## Volume per atom and formation energy for crystals of space group Cmmm that contain tin

The table below lists the volume per atom and formation energy of 13 crystals of space group Cmmm that contain tin, calculated at the PBE level with VASP 6.6.1. The mean atomic mass column comes from the formula alone and involves no calculation.

```
crystal      mean atomic mass (u)  volume per atom (Å³)  formation energy (eV/atom)
Lu3MnFe2Sn6                   117                 21.14                      -0.293
PrInCoSn3                     112                 24.51                      -0.295
TmNiSn4                       117                 23.31                      -0.315
Lu3Mn2CoSn6                   117                 21.12                      -0.324
ErNiSn4                       117                 23.40                      -0.326
CeNi4Sn                        82                 15.72                      -0.382
LaTm2Ni2Sn7                   119                 23.95                      -0.472
Y3Co2Ge2Sn5                    94                 21.91                      -0.487
GeSnTe2O2                      80                 21.60                      -0.595
GeSnSe2O2                      64                 17.86                      -0.596
GeSnS2O2                       48                 15.94                      -0.705
MnSnO4                         40                 11.07                      -1.605
TiSnO4                         38                 11.65                      -2.323
```

The formation energy ranges from -2.323 eV/atom for TiSnO4 to -0.293 eV/atom for Lu3MnFe2Sn6. The data suggest that the mean atomic mass is generally higher for crystals with a higher formation energy.

PrInCoSn3 and LaTm2Ni2Sn7 are an exception: the formation energy of PrInCoSn3 is higher (-0.295 eV/atom against -0.472 eV/atom), but its mean atomic mass of 112 u is lower than that of LaTm2Ni2Sn7 (119 u). Splitting the table, the 5 crystals that contain oxygen give a mean formation energy of -1.165 eV/atom and the others -0.362 eV/atom. Going down the group, with only one element changing, the formation energy rises at each step: GeSnS2O2 -0.705 eV/atom, GeSnSe2O2 -0.596 eV/atom, GeSnTe2O2 -0.595 eV/atom.